### Data on mean nearest-neighbour distance and density for crystals of space group Pm

The table lists the mean nearest-neighbour distance and density of 10 crystals of space group Pm, calculated with PBEsol in VASP 6.6.1. The column of mean atomic mass is derived from the formula alone.

```json
[
  {"crystal": "Ti3Si3N8", "mean atomic mass (u)": 24.28, "mean nearest-neighbour distance (Å)": 1.79, "density (g/cm³)": 3.4},
  {"crystal": "Si4SnC3", "mean atomic mass (u)": 33.39, "mean nearest-neighbour distance (Å)": 1.87, "density (g/cm³)": 4.1},
  {"crystal": "TiWO5", "mean atomic mass (u)": 44.53, "mean nearest-neighbour distance (Å)": 1.86, "density (g/cm³)": 6.2},
  {"crystal": "SrCa3Br2N2", "mean atomic mass (u)": 49.46, "mean nearest-neighbour distance (Å)": 2.61, "density (g/cm³)": 3.9},
  {"crystal": "Co6Pd2Si7Ge", "mean atomic mass (u)": 52.23, "mean nearest-neighbour distance (Å)": 2.28, "density (g/cm³)": 7.0},
  {"crystal": "La3YO6", "mean atomic mass (u)": 60.16, "mean nearest-neighbour distance (Å)": 2.33, "density (g/cm³)": 6.5},
  {"crystal": "ZrCo2NiGe4", "mean atomic mass (u)": 69.79, "mean nearest-neighbour distance (Å)": 2.40, "density (g/cm³)": 8.0},
  {"crystal": "ZrNbRu2Si2", "mean atomic mass (u)": 73.74, "mean nearest-neighbour distance (Å)": 2.53, "density (g/cm³)": 8.1},
  {"crystal": "Zn2Cd2Hg2Se3S3", "mean atomic mass (u)": 90.82, "mean nearest-neighbour distance (Å)": 2.47, "density (g/cm³)": 6.1},
  {"crystal": "VPt4Si3", "mean atomic mass (u)": 114.44, "mean nearest-neighbour distance (Å)": 2.42, "density (g/cm³)": 12.8}
]
```

Crystals with a higher density tend to have a higher mean atomic mass as well. Co6Pd2Si7Ge departs from this trend: its density of 7.0 g/cm³ exceeds the 6.1 g/cm³ of Zn2Cd2Hg2Se3S3, yet its mean atomic mass of 52.23 u is lower than the 90.82 u of Zn2Cd2Hg2Se3S3. Density is mean atomic mass divided by volume per atom. For Zn2Cd2Hg2Se3S3, the volume per atom of 24.7 Å³, against 12.3 Å³ for Co6Pd2Si7Ge, more than offsets its heavier atoms, making it the less dense crystal.